This table brings together the density, mean nearest-neighbour distance and band gap of 9 crystals that contain indium. The numbers come from calculations with LDA in CP2K 2026.2.

```
crystal       structure  density (g/cm³)  mean nearest-neighbour distance (Å)  band gap (eV)
GaIn2              Cmmm            7.384                                 3.08           0.00
InSb3Te5Se           Cm            6.599                                 2.82           0.00
AlIn3P4            Pmmm            5.280                                 2.67           0.00
Al2GaInO6         P-6m2            5.180                                 1.97           2.02
AlInSbAs           P3m1            5.036                                 2.54           0.00
Al2Ga3InAs6        P3m1            4.955                                 2.44           0.22
Al3InN4           P-43m            4.622                                 1.92           2.77
GaInS2            P-3m1            4.523                                 2.41           0.91
Al6GaInAs2P6         Cm            3.356                                 2.37           1.31
```

The largest mean nearest-neighbour distance belongs to GaIn2 and the smallest mean nearest-neighbour distance to Al3InN4, with 3.08 Å and 1.92 Å respectively. On the whole, the band gap and the mean nearest-neighbour distance run against each other: where the band gap is larger, the mean nearest-neighbour distance tends to be smaller.